# The outward shift of the neighbours and density of states near the Fermi level of point defects in crystals that contain oxygen

Here we collect 9 point defects in crystals that contain oxygen and list their outward shift of the neighbours and density of states near the Fermi level. All values were calculated with PBE, using Quantum ESPRESSO.

\begin{tabular}{lrrrr}
\hline
crystal & crystal structure & defect & mean outward shift of neighbours (Å) & DOS within 0.4 eV of the Fermi level (states/eV per atom) \\
\hline
Zr3O & R-3c & O vacancy, cell of 31 atoms & 0.008 & 0.67 \\
Ti2O3 & R-3c & O vacancy, cell of 39 atoms & 0.005 & 0.54 \\
Ba3Ti2TaO9 & P4/mmm & O vacancy (site 4 of 4), cell of 29 atoms & 0.189 & 0.33 \\
TiO & P-62m & Ti vacancy (3-fold site), cell of 35 atoms & 0.024 & 0.28 \\
Re2MoO9 & Cmmm & Mo-on-Re antisite, cell of 24 atoms & 0.022 & 0.22 \\
BaSrNb2O6 & P4/mmm & Ba-on-Nb antisite, cell of 30 atoms & 0.279 & 0.20 \\
SrCaCu2O4 & P4/mmm & Ca-on-Sr antisite, cell of 32 atoms & -0.069 & 0.19 \\
CaCuO2 & P4/mmm & O vacancy, cell of 31 atoms & -0.061 & 0.18 \\
Sr3Ti2NbO9 & P4/mmm & Sr vacancy (site 2 of 2), cell of 29 atoms & 0.064 & 0.00 \\
\hline
\end{tabular}

For this set of crystals, outward shift of the neighbours and density of states near the Fermi level appear to be unrelated. Of all the crystals listed, the O vacancy in Zr3O has the highest density of states near the Fermi level (0.67 states/eV per atom) and the Sr vacancy in Sr3Ti2NbO9 the lowest (0.00 states/eV per atom).